Calculations with RPBE in GPAW 26.7.0 gave the minimum direct gaps of 8 crystals of space group Cm shown in the table. All structures had been relaxed beforehand using PBE. The column for mean atomic mass is computed from the formula alone.

```
crystal	mean atomic mass (u)	minimum direct gap (eV)
AlGa2InSe6	75.5	0.8
GaInO3	46.5	1.2
ZnCdPb4O6	91.9	1.8
Cd2TeS	96.1	0.6
SiGe2SnS5	50.3	1.1
Al3Ga5N8	33.9	2.7
Pb3TeSeS	143.4	0.6
Sc2HfSiO7	37.1	4.6
```

- Crystals with a higher mean atomic mass tend to have a smaller minimum direct gap.
- The tendency does not hold for ZnCdPb4O6 compared with SiGe2SnS5. Although ZnCdPb4O6 has the higher mean atomic mass (91.9 u, against 50.3 u for SiGe2SnS5), its minimum direct gap of 1.8 eV is larger than the 1.1 eV of SiGe2SnS5.
- The 3 crystals that contain sulfur have a mean minimum direct gap of 0.8 eV. For the others, the mean is 2.2 eV.